### The density of states near the Fermi level and work function of films with (100) faces

This table covers 7 films with (100) faces. Their density of states near the Fermi level and work function were obtained from calculations with RPBE in PySCF. The crystal structures were relaxed beforehand with PBE.

| crystal | crystal structure | film | DOS within 0.2 eV of the Fermi level (states/eV per atom) | work function (eV) |
|---|---|---|---|---|
| WSiGe(100) | I4mm | 8.2 Å | 0.55 | 4.711 |
| Au3Bi(100) | Pmmn | 7.0 Å | 0.44 | 4.398 |
| LaIrSi3(100) | I4mm | 6.4 Å | 0.37 | 3.981 |
| TaAl3(100) | I4/mmm | 7.7 Å | 0.51 | 4.288 |
| PdBi2(100) | I4/mmm | 6.7 Å | 0.52 | 4.204 |
| Ag3Sn(100) | Pmmn | 12.2 Å | 0.27 | 4.260 |
| PtSi(100) | Pnma | 5.7 Å | 0.64 | 5.083 |

In most pairs of crystals, the one whose work function is larger also has the higher density of states near the Fermi level. Au3Bi(100) has a larger work function than PdBi2(100) (4.398 eV against 4.204 eV), yet its density of states near the Fermi level is lower, at 0.44 states/eV per atom against 0.52 states/eV per atom.